With PET-OMat-S+D3(BJ) in UPET, the lattice parameter a, basal-plane lattice thermal conductivity at 300 K, bulk modulus and minimum optical phonon frequency were calculated for 9 crystals of space group I-4m2, and the table collects the results.

```
crystal     a (Å)  basal-plane lattice thermal conductivity at 300 K (W/(m K))  bulk modulus (GPa)  min. optical phonon at Γ (cm⁻¹)
Mg3TeSe2    4.312                                                          8.1               44.70                            49.35
Zn2HgTe2Se  4.303                                                          1.6               48.86                            24.27
MgZn2Te2Se  4.263                                                          8.2               47.52                            44.11
Al2InAsP2   4.004                                                         31.7               75.51                            75.43
Al2GaAsP2   3.905                                                         46.7               80.62                            90.65
NbGaO4      3.843                                                          6.5              169.76                           124.66
NbAlO4      3.823                                                         14.1              173.42                           167.68
Al2BAsP2    3.632                                                         31.8               99.64                            94.76
Al2GaP2N    3.623                                                         34.4              106.06                           103.96
```

No crystal in the table exceeds the minimum optical phonon frequency of NbAlO4 (167.68 cm⁻¹), and none falls below that of Zn2HgTe2Se (24.27 cm⁻¹). Crystals with a higher bulk modulus tend to have a higher minimum optical phonon frequency as well. The tendency does not hold for Zn2HgTe2Se and Mg3TeSe2: the bulk modulus of Zn2HgTe2Se is higher (48.86 GPa against 44.70 GPa), but its minimum optical phonon frequency, 24.27 cm⁻¹, is lower than that of Mg3TeSe2, 49.35 cm⁻¹. Averaged over the 3 crystals that contain selenium, the minimum optical phonon frequency is 39.24 cm⁻¹, against 109.52 cm⁻¹ for the rest.